### Calculated maximum atomic spin moment and distance to the site's neighbours of point defects in crystals that contain molybdenum

The table below holds 7 point defects in crystals that contain molybdenum. Its columns give the maximum atomic spin moment and distance to the site's neighbours. The values come from calculations with PBEsol in VASP 6.6.1.

```
crystal,crystal structure,defect,max. spin moment of an atom (μB),mean distance to neighbours (Å)
Co3Mo,P6_3/mmc,"V-doped, cell of 24 atoms",0.3,2.49
Co2Mo,cubic Laves,"Pt-doped, cell of 24 atoms",0.5,2.40
RbMo3Te3,P6_3/m,"Ba-doped, cell of 28 atoms",0.1,3.62
K2MoCl6,Fm-3m,"Fe-doped, cell of 36 atoms",1.5,2.24
MoO3,–,"25% Ta, sheet",0.5,1.95
MoS2,–,"7.14% Sb, sheet",0.1,2.79
MoN,P6_3/mmc,6.25% Mn,2.7,2.14
```

Look at the distance to the site's neighbours and the maximum atomic spin moment side by side. Where the distance to the site's neighbours is larger, the maximum atomic spin moment is mostly smaller. An exception appears with Fe-doped K2MoCl6 and MoO3 with 25% Ta. Of the two, Fe-doped K2MoCl6 has the larger distance to the site's neighbours: 2.24 Å versus 1.95 Å. Its maximum atomic spin moment, however, is larger: 1.5 μB versus 0.5 μB. Ba-doped RbMo3Te3 has the largest distance to the site's neighbours here, 3.62 Å. MoO3 with 25% Ta has the smallest, 1.95 Å.